Computed formation energies of crystals that contain bismuth

Calculations with PBEsol in VASP 6.6.1 provided the formation energies of the 9 crystals that contain bismuth collected in the following table. The mean atomic mass follows from the formula of each compound and is included for reference, not as a calculated result.

```
crystal	structure	mean atomic mass (u)	formation energy (eV/atom)
InTlBi2	Pmma	184.29	0.008
InAu3BiSb	P2_1/m	172.75	-0.069
BaInBi	P6_3/mmc	153.71	-0.541
NaBi2	cubic Laves	146.98	-0.137
GaInBiSb	P3m1	128.82	0.009
ScAu2BiO4	P-3m1	88.98	-1.437
Mg2BiCl	R3m	73.26	-0.578
TiAl2Bi3O9	P4/mmm	58.18	-2.136
B3Bi3N8	P-6	55.10	0.477
```

The highest formation energy in the table belongs to B3Bi3N8, with 0.477 eV/atom. The lowest formation energy is that of TiAl2Bi3O9, with -2.136 eV/atom. The mean atomic mass does not follow the formation energy in any recognizable way across the crystals listed.